Listed below are 12 crystals that contain nitrogen together with their maximum zone-centre phonon frequency without LO shift and electronic permittivity. These quantities were computed with PBE, and the calculations were run in the unnamed plane-wave code.

| crystal | structure | max. phonon at Γ, no LO shift (cm⁻¹) | electronic relative permittivity |
|---|---|---|---|
| Sc3In2N5 | C2/m | 521.60 | 9.68 |
| GaN | NiAs type | 574.32 | 9.34 |
| AlGa5N6 | P31m | 669.63 | 5.70 |
| Ga3AlN4 | Cm | 676.40 | 5.56 |
| ZnGeN2 | Pna2_1 | 737.24 | 6.16 |
| AlGa2N3 | P6_3mc | 785.36 | 5.44 |
| Ti3Sn3N8 | P-6 | 792.91 | 6.98 |
| Hf5GeN8 | Pm | 851.95 | 6.58 |
| Al2GaBN4 | Pm | 905.50 | 5.18 |
| SiGe5N8 | Pm | 912.64 | 5.05 |
| Si3N4 | P31c | 997.81 | 4.29 |
| SnPN3 | Amm2 | 1049.00 | 5.08 |

The highest maximum zone-centre phonon frequency without LO shift in the table belongs to SnPN3, with 1049.00 cm⁻¹. The lowest maximum zone-centre phonon frequency without LO shift is that of Sc3In2N5, with 521.60 cm⁻¹. Crystals with a higher maximum zone-centre phonon frequency without LO shift generally have a lower electronic permittivity, although the relation is not strict. Ti3Sn3N8 and AlGa5N6 do not follow the tendency. The maximum zone-centre phonon frequency without LO shift is 792.91 cm⁻¹ for Ti3Sn3N8 and 669.63 cm⁻¹ for AlGa5N6, so higher for Ti3Sn3N8, while the electronic permittivity of Ti3Sn3N8 (6.98) is higher than that of AlGa5N6 (5.70).